# Minimum direct gaps for a set of crystals of space group Fm-3m

For 9 crystals of space group Fm-3m, the minimum direct gaps were calculated with PBEsol using GPAW 26.7.0. The results are collected in the following table. All calculations start from geometries relaxed with r2SCAN. The mean atomic mass listed in the table is not a calculated result. It follows directly from the chemical formula.

| crystal | minimum direct gap (eV) | mean atomic mass (u) |
|---|---|---|
| ZrSnPb2O6 | 2.4 | 72 |
| NaBiF6 | 2.8 | 43 |
| ZrSn2PbO6 | 1.7 | 63 |
| Rb2SnBr6 | 1.2 | 85 |
| Ca2ZrPbO6 | 2.8 | 47 |
| K2SeBr6 | 1.8 | 71 |
| MgPb2TeO6 | 2.4 | 66 |
| Cs2PbCl6 | 1.4 | 76 |
| Cs2SnCl6 | 2.6 | 66 |

Crystals with a higher mean atomic mass tend to have a smaller minimum direct gap. The tendency does not hold for ZrSnPb2O6 and ZrSn2PbO6. Although the mean atomic mass of ZrSnPb2O6 is higher (72 u, compared with 63 u), its minimum direct gap of 2.4 eV is larger than the 1.7 eV of ZrSn2PbO6.